For 6 crystals that contain antimony, the band gaps were obtained from r2SCAN calculations carried out with GPAW, and the results are collected in the following table. The crystal structures used in these calculations had previously been relaxed with rVV10. Mean atomic masses are fixed by the chemical formula and therefore require no calculation.

| crystal | structure | band gap (eV) | mean atomic mass (u) |
|---|---|---|---|
| B6SbN5 | R32 | 1.200 | 21 |
| Ge2Sb2Se5 | P-3m1 | 0.316 | 87 |
| ScGe2SbTe5 | P3m1 | 0.424 | 106 |
| ScGeSnSbSe5 | P3m1 | 0.637 | 84 |
| ScGe2SbSe5 | P3m1 | 0.712 | 79 |
| ScGe2SbS5 | P3m1 | 0.915 | 52 |

Among the crystals in the table, B6SbN5 has the largest band gap, at 1.200 eV, while Ge2Sb2Se5 has the smallest, at 0.316 eV. As a rule, those crystals whose band gap is larger have a mean atomic mass that is lower. Not every crystal fits. ScGe2SbTe5 has a larger band gap than Ge2Sb2Se5 (0.424 eV against 0.316 eV), but a higher mean atomic mass (106 u against 87 u). In the series ScGe2SbS5 0.915 eV, ScGe2SbSe5 0.712 eV, ScGe2SbTe5 0.424 eV, where a single element is replaced by the next one down its group, the band gap decreases at every step.